We calculated the maximum atomic spin moment and maximum gap near the Fermi level of 12 aluminium-doped crystals with r2SCAN, using VASP. The results are collected in the table.

```
crystal    crystal structure                      defect  max. spin moment of an atom (μB)  max. gap near the Fermi level (eV)
Cd2SnO4                 Pbam  Al-doped, cell of 28 atoms                             0.168                               1.167
Cr2CdO4               spinel  Al-doped, cell of 28 atoms                             3.033                               1.620
YScSi2O7                  C2  Al-doped, cell of 33 atoms                             0.548                               4.745
CaMgC2O6                 R-3  Al-doped, cell of 40 atoms                             0.262                               4.794
Mg2HfGeO6                 R3  Al-doped, cell of 40 atoms                             0.134                               4.701
LiNbO3                   R3c  Al-doped, cell of 40 atoms                             0.399                               3.507
CO2                   P3_121  Al-doped, cell of 54 atoms                             0.118                               6.803
HfS2                   I-42d  Al-doped, cell of 30 atoms                             0.120                               2.443
LiGe2N3               Cmc2_1  Al-doped, cell of 36 atoms                             0.532                               2.498
Si3Ge3N8                  C2  Al-doped, cell of 28 atoms                             0.099                               3.276
Mg2SiSnO6                 R3  Al-doped, cell of 70 atoms                             0.049                               4.381
Sr3GeO5                P-43m  Al-doped, cell of 36 atoms                             0.193                               3.256
```

Of the crystals in the table, Al-doped CO2 has the largest maximum gap near the Fermi level (6.803 eV) and Al-doped Cd2SnO4 the smallest (1.167 eV). Knowing the maximum atomic spin moment of a crystal in this table tells little about its maximum gap near the Fermi level.